Crystals of four elements: calculated bulk moduli

For 8 crystals of four elements, the bulk moduli listed in the table are results of calculations carried out with MACE 0.3.16 at the MACE-MPA-0 level. Only the mean atomic mass is independent of the calculations, being determined by the formula alone.

| crystal | structure | bulk modulus (GPa) | mean atomic mass (u) |
|---|---|---|---|
| Si2Ge3SnN8 | C2 | 185 | 36 |
| Co3PdRuSi10 | Imm2 | 167 | 44 |
| LaYSc2O6 | P-6m2 | 141 | 41 |
| Sr2SnPbO6 | P4/mmm | 127 | 60 |
| Y3Al3NiPd2 | P-6 | 82 | 69 |
| VCr2AlSe6 | R3 | 52 | 66 |
| Cd5TeSeS3 | Imm2 | 44 | 86 |
| NaAg3Ge2S6 | P1 | 41 | 57 |

The data suggest that the bulk modulus is generally lower in crystals whose mean atomic mass is higher. A counterexample is provided by Y3Al3NiPd2, whose mean atomic mass is higher than that of NaAg3Ge2S6 (69 u against 57 u) while its bulk modulus is higher (82 GPa against 41 GPa). At one end of the range of bulk moduli stands Si2Ge3SnN8 with 185 GPa, at the other NaAg3Ge2S6 with 41 GPa.